**A table of band gaps for crystals of two elements**

For this table we took 8 crystals of two elements and ran DD-RSH-CAM calculations in the unnamed plane-wave code to get their band gaps. The geometries came from an earlier relaxation with HSE06. We did not compute the mean atomic mass. We just read it off the chemical formula.

\begin{tabular}{lrr}
\hline
crystal & mean atomic mass (u) & band gap (eV) \\
\hline
CdS (rock salt) & 72.23 & 1.6 \\
GeSe2 (P3\_121) & 76.86 & 2.3 \\
PbS (rock salt) & 119.63 & 0.6 \\
SnSe2 (I-42d) & 92.22 & 2.7 \\
SiO2 (C222\_1) & 20.03 & 11.0 \\
GeO2 (P3\_121) & 34.88 & 8.1 \\
ZrO2 (C2/m) & 41.07 & 7.6 \\
SnO2 (C2/m) & 50.24 & 4.6 \\
\hline
\end{tabular}

Of all the crystals, SiO2 had the largest band gap, 11.0 eV, and PbS had the smallest band gap, 0.6 eV. We saw band gap run against mean atomic mass in the main, so that a higher mean atomic mass usually went with a smaller band gap. One exception was SnSe2 against CdS. SnSe2 had the higher mean atomic mass (92.22 u against 72.23 u), yet its band gap was larger, 2.7 eV against 1.6 eV. We grouped together the 4 crystals that contain oxygen. Their band gap averaged 7.8 eV, while the other crystals averaged 1.8 eV.